For 16 yttrium vacancies, the outward shift of the neighbours and defect formation energy listed in the table are results of calculations carried out with VASP 6.6.1 at the PBEsol level.

| crystal | crystal structure | defect | mean outward shift of neighbours (Å) | defect formation energy (eV) |
|---|---|---|---|---|
| YSe | rock salt | Y vacancy, cell of 31 atoms | −0.059 | −2.8 |
| Y3Au2 | P4/mbm | Y vacancy (14-fold site), cell of 29 atoms | −0.043 | 0.4 |
| YMg | P-6m2 | Y vacancy (next to 3 Mg and 9 Y), cell of 23 atoms | −0.013 | 1.0 |
| YSi2 | P6/mmm | Y vacancy, cell of 23 atoms | −0.039 | 3.5 |
| Y2CoRu3 | R-3m | Y vacancy, cell of 23 atoms | −0.046 | 3.7 |
| YB2C2 | P4/mbm | Y vacancy, cell of 39 atoms | 0.003 | 3.8 |
| Y2MgGe2 | P4/mbm | Y vacancy, cell of 29 atoms | −0.028 | 3.8 |
| YNiBi | I-4m2 | Y vacancy, +2% biaxial strain in the (001) plane, cell of 23 atoms | 0.019 | 4.0 |
| YNi2Si2 | I4/mmm | Y vacancy, cell of 24 atoms | −0.005 | 5.1 |
| YScAl2N4 | P2/m | Y vacancy, cell of 31 atoms | 0.040 | 8.0 |
| Y2Sc2AlN5 | R3m | Y vacancy (site 2 of 2), cell of 29 atoms | 0.155 | 8.2 |
| YSc2N3 | P-3m1 | Y vacancy, cell of 35 atoms | 0.171 | 8.7 |
| YSc2InN4 | P2/m | Y vacancy, cell of 31 atoms | 0.109 | 8.9 |
| Y2Sc2InN5 | Cm | Y vacancy (site 2 of 2), cell of 29 atoms | 0.140 | 9.0 |
| Y4AlInN6 | P3m1 | Y vacancy (site 1 of 4), cell of 35 atoms | 0.182 | 9.1 |
| NaYS2 | R-3m | Y vacancy, cell of 27 atoms | 0.087 | 10.0 |

In most of these crystals a larger outward shift of the neighbours is matched by a higher defect formation energy, although this holds as a tendency rather than a rule. One pair that goes against it is the Y vacancy in YSc2N3 and the Y vacancy in NaYS2. Although the Y vacancy in YSc2N3 has the larger outward shift of the neighbours, 0.171 Å compared with 0.087 Å, its defect formation energy of 8.7 eV is lower than the 10.0 eV of the Y vacancy in NaYS2. The outward shift of the neighbours spans the range from −0.059 Å for the Y vacancy in YSe to 0.182 Å for the Y vacancy in Y4AlInN6. Only neutral defects are considered, and their energies are stated for atoms exchanged with the pure elements.